The table below gives the ionisation energy and net spin moment per atom of 6 films that contain manganese, calculated with PBE in SIESTA 5.4.2. The structures used had previously been relaxed with PBEsol.

\begin{tabular}{lrrrr}
\hline
crystal & crystal structure & film & ionisation energy (eV) & net moment per atom (μB) \\
\hline
CsKMnH6(110) & F-43m & 6.0 Å & 4.89 & 0.33 \\
MnCdTe2(11-20) & P3m1 & 9.0 Å & 4.82 & 1.25 \\
MnZnTe2(11-20) & R3m & 8.7 Å & 4.67 & 1.25 \\
Mn3Cd2Te5(11-20) & R3m & 4.5 Å & 4.59 & 1.50 \\
MnSbS2Br(010) & C2/m & 7.6 Å & 5.15 & 1.00 \\
MnWO4(001) & P2/c & 5.0 Å & 5.65 & 0.83 \\
\hline
\end{tabular}

The net spin moments per atom and ionisation energies broadly run in opposite directions: crystals with a larger net spin moment per atom mostly show a lower ionisation energy. MnSbS2Br(010) is an exception: its net spin moment per atom is larger than that of CsKMnH6(110) (1.00 μB against 0.33 μB), yet its ionisation energy is higher (5.15 eV against 4.89 eV).